For 12 crystals of three elements, we calculated the volume per atom and density with PBEsol, using VASP. The results are collected in the table below. We include the mean atomic mass for reference. It is obtained from the formula, not computed.

| crystal | volume per atom (Å³) | density (g/cm³) | mean atomic mass (u) |
|---|---|---|---|
| Be2Ge2Pb (P4/nmm) | 16.8 | 7.3 | 74.10 |
| Zr2CN (P-6m2) | 12.3 | 7.0 | 52.12 |
| BaRh2As2 (I4/mmm) | 20.7 | 7.9 | 98.60 |
| TiGeO4 (P6_3) | 21.5 | 2.4 | 30.75 |
| Al2NiRu (Cmmm) | 12.5 | 7.1 | 53.43 |
| Co2PdSi6 (Immm) | 13.5 | 5.4 | 43.64 |
| Hg5Se2S3 (R3m) | 26.9 | 7.8 | 125.71 |
| Nb2CrCo3 (P6_3/mmc) | 12.5 | 9.2 | 69.10 |
| Ni4SiGe (Pmc2_1) | 11.0 | 8.4 | 55.91 |
| Be8S7O (Imm2) | 13.7 | 2.4 | 19.53 |
| Ga5AsN4 (R3m) | 13.2 | 6.0 | 47.96 |
| TaMoN2 (Imm2) | 10.2 | 12.4 | 76.23 |

Crystals with a higher density tend to have a higher mean atomic mass as well, though not necessarily without exceptions. One exception is given by Nb2CrCo3 and Hg5Se2S3: the density is higher for Nb2CrCo3 (9.2 g/cm³) than for Hg5Se2S3 (7.8 g/cm³), while the mean atomic mass is lower for Nb2CrCo3 (69.10 u) than for Hg5Se2S3 (125.71 u). Since density is the mean atomic mass divided by the volume per atom, the more spacious packing of Hg5Se2S3 (26.9 Å³, against 12.5 Å³ for Nb2CrCo3) explains why it is less dense despite its heavier atoms.